Films that contain arsenic: calculated ionisation energy, surface energy, mean nearest-neighbour distance and minimum direct gap

For 12 films that contain arsenic we calculated the ionisation energy, surface energy, mean nearest-neighbour distance and minimum direct gap with LDA, using GPAW, and the results are collected in the table below.

```
crystal         crystal structure    film  ionisation energy (eV)  surface energy (J/m²)  mean nearest-neighbour distance (Å)  minimum direct gap (eV)
InAs(11-20)              wurtzite   6.4 Å                    5.43                  0.617                                 2.59                     1.17
In3SbAsP(100)                Imm2   4.3 Å                    4.92                  0.533                                 2.54                     0.95
Ga3Sb2As(100)               I-4m2   8.4 Å                    4.76                  0.672                                 2.52                     0.43
AlIn3As4(010)                  Cm   4.2 Å                    5.40                  0.589                                 2.48                     1.65
GaAlAs2(11-20)                R3m   8.0 Å                    5.37                  0.842                                 2.42                     1.44
Ga3AlAs4(010)                  Cm   5.9 Å                    5.55                  0.780                                 2.42                     0.83
AlAs(10-10)              wurtzite  13.8 Å                    5.51                  0.794                                 2.41                     1.57
AlIn2As2P(010)                 Cm   4.1 Å                    5.55                  0.648                                 2.40                     1.75
GaAs(10-10)              wurtzite   3.4 Å                    5.49                  0.592                                 2.39                     1.90
BeSnAs2(11-20)                R3m   7.9 Å                    5.07                  0.802                                 2.31                     0.46
BeGeAs2(11-20)                R3m   7.6 Å                    5.15                  0.942                                 2.25                     0.64
GaBSbAs(11-20)                R3m   3.8 Å                    5.37                  0.752                                 2.14                     1.26
```

As a rule, though not in every case, the crystals with a larger minimum direct gap are also those with a higher ionisation energy. AlIn3As4(010) and Ga3AlAs4(010) run against this tendency. Although the minimum direct gap of AlIn3As4(010) is larger, 1.65 eV as against 0.83 eV, its ionisation energy (5.40 eV) is lower than that of Ga3AlAs4(010) (5.55 eV). Averaged over the 3 crystals that contain antimony, the ionisation energy is 5.02 eV, whereas the remaining crystals average 5.39 eV.